### Computed values of Debye temperature, estimated Vickers hardness and maximum zone-centre phonon frequency without LO shift for crystals that contain boron

Values of Debye temperature, estimated Vickers hardness and maximum zone-centre phonon frequency without LO shift are given for 11 crystals that contain boron. All were obtained from PBEsol calculations performed with VASP 6.6.1.

| crystal | structure | elastic Debye temperature (K) | estimated Vickers hardness (GPa) | max. phonon at Γ, no LO shift (cm⁻¹) |
|---|---|---|---|---|
| Al2GaBSb4 | Pmm2 | 286.1 | 4.9 | 480 |
| Al2BSb3 | P3m1 | 301.4 | 5.1 | 547 |
| GaInBAs3 | Imm2 | 323.4 | 6.0 | 550 |
| AlB2Sb3 | Imm2 | 377.7 | 8.2 | 567 |
| In2BSbAs2 | Imm2 | 283.8 | 5.4 | 590 |
| AlB2SbP2 | I-4m2 | 572.9 | 11.5 | 648 |
| GaB2As2P | P3m1 | 483.5 | 9.7 | 662 |
| B2AsP | P-4m2 | 821.1 | 21.7 | 756 |
| B3AsP2 | Cmc2_1 | 889.8 | 22.8 | 784 |
| B2PN | R3m | 1215.0 | 27.9 | 985 |
| BPC2 | Pmm2 | 1433.7 | 39.5 | 1025 |

A higher estimated Vickers hardness tends to accompany a higher maximum zone-centre phonon frequency without LO shift, though not in every case. GaInBAs3 and In2BSbAs2 are one exception. GaInBAs3 has the higher estimated Vickers hardness of the two, 6.0 GPa compared with 5.4 GPa, while its maximum zone-centre phonon frequency without LO shift, 550 cm⁻¹, is lower than that of In2BSbAs2, 590 cm⁻¹. The maximum zone-centre phonon frequency without LO shift is highest for BPC2, at 1025 cm⁻¹, and lowest for Al2GaBSb4, at 480 cm⁻¹.